Calculated elastic constant C33 and elastic constant C11 for crystals of two elements

The table lists elastic constant C33 and elastic constant C11 for 7 crystals of two elements, calculated with PBE in VASP 6.6.1. The mean atomic mass follows directly from the formula and is not a calculated value.

| crystal | structure | C33 (GPa) | C11 (GPa) | mean atomic mass (u) |
|---|---|---|---|---|
| SiSe2 | I-42d | 35.5 | 39 | 62.01 |
| GaAs | P4/mmm | 66.0 | 143 | 72.32 |
| MgAl | R-3m | 103.9 | 82 | 25.64 |
| MgSi3 | P-6m2 | 110.7 | 51 | 27.14 |
| CaPd5 | P6/mmm | 221.2 | 173 | 95.36 |
| PdO | P4_2/mmc | 305.4 | 212 | 61.21 |
| TiB2 | P6/mmm | 451.0 | 653 | 23.16 |

In most cases a higher elastic constant C11 comes with a higher elastic constant C33. The comparison between GaAs and MgSi3 breaks the pattern. The elastic constant C11 is 143 GPa for GaAs and 51 GPa for MgSi3, but the elastic constant C33 of GaAs, 66.0 GPa, is lower than the 110.7 GPa found for MgSi3. The elastic constant C11 is highest for TiB2 and lowest for SiSe2, at 653 GPa and 39 GPa.